### Films that contain oxygen and their calculated minimum direct gap, electron affinity and ionisation energy

Listed below are the minimum direct gap, electron affinity and ionisation energy of 8 films that contain oxygen, as calculated using PBEsol and the VASP 6.6.1 code. All structures used here were relaxed beforehand with PBE.

```
crystal        crystal structure    film  minimum direct gap (eV)  electron affinity (eV)  ionisation energy (eV)
SnPbO2(11-20)                R3m   3.8 Å                      2.1                    2.52                    4.59
MgV2O6(010)                 C2/m   5.2 Å                      2.5                    5.17                    7.64
TiO2(010)                   Pnma   7.5 Å                      3.2                    4.56                    7.74
Al2O3(10-11)                R-3c   4.0 Å                      3.5                    3.80                    7.10
SiGeO4(010)             P2_12_12   4.7 Å                      3.5                    4.28                    7.77
LiAlO2(11-20)               R-3m   8.5 Å                      3.5                    2.40                    5.93
SiO2(010)                 Pna2_1  14.2 Å                      3.7                    4.46                    8.10
HfSiO4(110)             I4_1/amd   4.7 Å                      3.9                    4.02                    7.89
```

Crystals with a larger minimum direct gap tend to have a higher ionisation energy as well. Not all crystals follow this pattern. The minimum direct gap is larger for Al2O3(10-11) (3.5 eV) than for TiO2(010) (3.2 eV), whereas the ionisation energy of Al2O3(10-11) (7.10 eV) is lower than that of TiO2(010) (7.74 eV). A further exception is found for LiAlO2(11-20) and MgV2O6(010). Although LiAlO2(11-20) has the larger minimum direct gap (3.5 eV against 2.5 eV), its ionisation energy is lower than that of MgV2O6(010) (5.93 eV against 7.64 eV).